# Values of longitudinal speed of sound, static permittivity, transverse speed of sound and Poisson's ratio for crystals that contain iodine

This table covers 7 crystals that contain iodine. For each crystal it gives longitudinal speed of sound, static permittivity, transverse speed of sound and Poisson's ratio, as calculated with PBE in Quantum ESPRESSO.

| crystal | longitudinal speed of sound (km/s) | static relative permittivity | transverse speed of sound (km/s) | Poisson's ratio |
|---|---|---|---|---|
| LiI (wurtzite) | 2.6 | 5.2 | 1.3 | 0.34 |
| NaLi3I4 (Pm-3m) | 2.9 | 55.2 | 1.7 | 0.25 |
| Ca3PI3 (Pm-3m) | 3.9 | 27.2 | 2.3 | 0.24 |
| BaI2 (fluorite) | 2.5 | 9.4 | 1.2 | 0.34 |
| LiI (rock salt) | 3.0 | 21.2 | 1.7 | 0.24 |
| Cd4P6ICl (C2) | 4.0 | 17.0 | 2.3 | 0.27 |
| KI (rock salt) | 2.5 | 5.9 | 1.4 | 0.28 |

A higher static permittivity mostly goes with a lower Poisson's ratio. This is a tendency, not a strict rule. One exception is NaLi3I4. Its static permittivity of 55.2 exceeds the 21.2 of LiI (rock salt). Its Poisson's ratio, 0.25, is nevertheless higher than the 0.24 of LiI (rock salt). The static permittivity ranges from 5.2 for LiI (wurtzite) to 55.2 for NaLi3I4.